Debye temperature, volume per atom, elastic constant C44 and elastic constant C13 for a set of crystals of space group P4/mmm

Calculated values of Debye temperature, volume per atom, elastic constant C44 and elastic constant C13 are reported here for 9 crystals of space group P4/mmm. All calculations used rigid-ion Morse as implemented in LAMMPS.

| crystal | elastic Debye temperature (K) | volume per atom (Å³) | C44 (GPa) | C13 (GPa) |
|---|---|---|---|---|
| BaSrTi2O6 | 577.1 | 12.45 | 126.46 | 128 |
| Sr3Ti2SnO9 | 595.7 | 12.55 | 110.39 | 112 |
| Ca2ZrTiO6 | 692.6 | 12.84 | 79.65 | 88 |
| SrZnSn2O6 | 526.8 | 13.17 | 73.22 | 80 |
| Ba2ZrGeO6 | 560.2 | 13.47 | 108.91 | 116 |
| Ba2CaSn3O9 | 511.0 | 13.67 | 86.46 | 92 |
| SrMgO2 | 492.5 | 13.98 | 43.10 | 43 |
| BaSrZr2O6 | 570.8 | 14.58 | 75.59 | 77 |
| Ba4Zr3SnO12 | 537.6 | 14.61 | 85.97 | 87 |

The largest volume per atom in the table belongs to Ba4Zr3SnO12 (14.61 Å³), the smallest to BaSrTi2O6 (12.45 Å³). A larger volume per atom mostly goes with a lower elastic constant C13 in this table. Ba2ZrGeO6 and Ca2ZrTiO6 do not follow this tendency. Ba2ZrGeO6 has the larger volume per atom (13.47 Å³ against 12.84 Å³), but its elastic constant C13 is higher (116 GPa against 88 GPa).